Logged here are 9 crystals of space group I4/mmm with their effective hole mass and effective electron mass, computed at the PBE level using FLEUR MaX-R8.1. Before these calculations, all structures were relaxed with PBEsol. Unlike the other columns, the mean atomic mass is not a computed quantity but follows from the formula.

```
crystal	hole mass (mₑ)	mean atomic mass (u)	electron mass (mₑ)
Sc3In2N5	0.49	43	0.26
K2Na2H3Cl	1.16	20	0.57
Cs2AgBiI4Br2	0.31	125	0.23
SnPb4Te5	0.11	159	0.13
Cs2AlInBr2Cl4	0.81	71	0.39
YSc2AlN4	0.39	33	0.24
Mg3Cd2O5	0.70	38	0.23
Sc2GaN3	0.33	34	0.25
YSc2GaN4	0.42	38	0.29
```

For effective hole mass, the extremes are K2Na2H3Cl at 1.16 mₑ and SnPb4Te5 at 0.11 mₑ, the former being the largest and the latter the smallest in the set. Where the effective hole mass is larger, the effective electron mass is mostly larger as well, though not in every case. Compare Mg3Cd2O5 and Sc2GaN3. Although Mg3Cd2O5 has the larger effective hole mass (0.70 mₑ, with 0.33 mₑ for Sc2GaN3), its effective electron mass is smaller, at 0.23 mₑ against 0.25 mₑ.

These results do not establish that each crystal can be made. Some have only ever been proposed on paper.